Using SIESTA and the LDA method, we computed the band gap and formation energy for 15 crystals that contain gallium, and the table gathers them in one place. Unlike the other columns, the mean atomic mass requires no calculation of the crystal. The formula alone fixes it.

| crystal | structure | band gap (eV) | mean atomic mass (u) | formation energy (eV/atom) |
|---|---|---|---|---|
| Ga3In4BSb8 | P3m1 | 0.00 | 103.3 | 0.046 |
| GaInBiSb | R3m | 0.00 | 128.8 | 0.003 |
| AlGaIn4Sb6 | Cm | 0.00 | 107.2 | -0.100 |
| GaIn2SbP2 | P3m1 | 0.00 | 80.5 | -0.118 |
| Ga2SbAs | P3m1 | 0.00 | 84.0 | -0.180 |
| Ga4Sb2AsP | Cm | 0.00 | 78.5 | -0.192 |
| Al3Ga3Sb4As2 | C222 | 0.63 | 77.2 | -0.208 |
| Ga2InP3 | Imm2 | 1.35 | 57.9 | -0.320 |
| Al2Ga2InAs5 | Cm | 0.79 | 68.3 | -0.373 |
| GaN | NiAs type | 0.96 | 41.9 | -0.399 |
| GaAlAs2 | Cm | 1.16 | 61.6 | -0.404 |
| Ga2TeSe | P3m1 | 0.23 | 86.5 | -0.406 |
| LiGa2Rh | Heusler | 0.00 | 62.3 | -0.588 |
| AlGaIn4N6 | Cm | 0.47 | 53.3 | -0.644 |
| AlGa4InSe3S3 | Cm | 1.00 | 62.8 | -0.682 |

There is a general tendency in the table for a larger band gap to go along with a lower mean atomic mass. The tendency does not hold everywhere. Compared with LiGa2Rh, Ga2TeSe has a larger band gap (0.23 eV against 0.00 eV) but a higher mean atomic mass (86.5 u against 62.3 u).